The following values of maximum shift of a host atom, defect formation energy and outward shift of the neighbours were calculated for 12 germanium vacancies with PBE, using GPAW 26.7.0.

```
crystal   crystal structure                                                defect  max. shift of a host atom (Å)  defect formation energy (eV)  mean outward shift of neighbours (Å)
SiGe7                  Pmm2            Ge vacancy (site 5 of 5), cell of 31 atoms                          0.325                           3.0                                 -0.19
SiGe5                  Imm2  Ge vacancy (next to 2 Ge and 2 Si), cell of 29 atoms                          0.365                           3.0                                 -0.27
Si3Ge5                 P3m1            Ge vacancy (site 3 of 5), cell of 31 atoms                          0.385                           2.3                                 -0.17
SiGe2                  Imm2  Ge vacancy (next to 1 Ge and 3 Si), cell of 29 atoms                          0.391                           3.3                                 -0.27
Si3Ge                P2_1/m  Ge vacancy (next to 3 Ge and 1 Si), cell of 31 atoms                          0.426                           2.2                                 -0.09
SiGe               wurtzite                          Ge vacancy, cell of 47 atoms                          0.432                           3.3                                 -0.41
SiGe3                  P3m1            Ge vacancy (site 3 of 6), cell of 31 atoms                          0.456                           2.2                                 -0.20
Si2Ge                    Cm            Ge vacancy (site 4 of 4), cell of 35 atoms                          0.456                           3.2                                 -0.25
Si2Ge3Sn               Imm2  Ge vacancy (next to 2 Ge and 2 Sn), cell of 29 atoms                          0.506                           1.5                                 -0.37
Ge3C                   P3m1            Ge vacancy (site 2 of 6), cell of 31 atoms                          0.524                          -0.1                                 -0.47
Ge5C                   C2/m            Ge vacancy (site 4 of 5), cell of 23 atoms                          0.730                           1.3                                 -0.39
Si3Ge2Sn               Imm2  Ge vacancy (next to 2 Ge and 2 Si), cell of 29 atoms                          2.128                           1.5                                 -0.60
```

The maximum shift of a host atom ranges from 0.325 Å for the Ge vacancy in SiGe7 to 2.128 Å for the Ge vacancy in Si3Ge2Sn. As a rule, though with exceptions, the crystals with a larger outward shift of the neighbours have a smaller maximum shift of a host atom. The Ge vacancy in Si3Ge and the Ge vacancy in SiGe5 run against this tendency: the Ge vacancy in Si3Ge has the larger outward shift of the neighbours (-0.09 Å against -0.27 Å), yet its maximum shift of a host atom is larger (0.426 Å against 0.365 Å). The Ge vacancy in SiGe3 and the Ge vacancy in SiGe2 form a further exception: the Ge vacancy in SiGe3 has the larger outward shift of the neighbours (-0.20 Å against -0.27 Å), yet its maximum shift of a host atom is larger than that of the Ge vacancy in SiGe2 (0.456 Å against 0.391 Å). Only neutral defects are treated, and atoms removed or added are taken from or given to the pure elements.